Comparing band gaps across crystals that contain sulfur

Below, the table shows the band gaps of 9 crystals that contain sulfur, as we calculate them with WC in GPAW 26.7.0. For the geometry, we rely on a prior relaxation with rev-vdW-DF2. The formula of each crystal fixes its mean atomic mass, so this column is not a result of the calculations.

```
crystal            band gap (eV)  mean atomic mass (u)
Pb2SeS (P4mm)              0.195                   131
Pb2SeS (P4/nmm)            0.206                   131
TaSeS (R3m)                0.000                    97
InBiS2 (P3m1)              1.052                    97
Sn2SeS (Pmn2_1)            0.510                    87
ZnPbS2 (P-6m2)             0.826                    84
ZrSn4Se2S8 (P3m1)          0.510                    65
GeSnS2 (P4/nmm)            0.162                    64
AlCuS2 (Amm2)              0.000                    39
```

The mean atomic mass does not follow the band gap in any clear way here.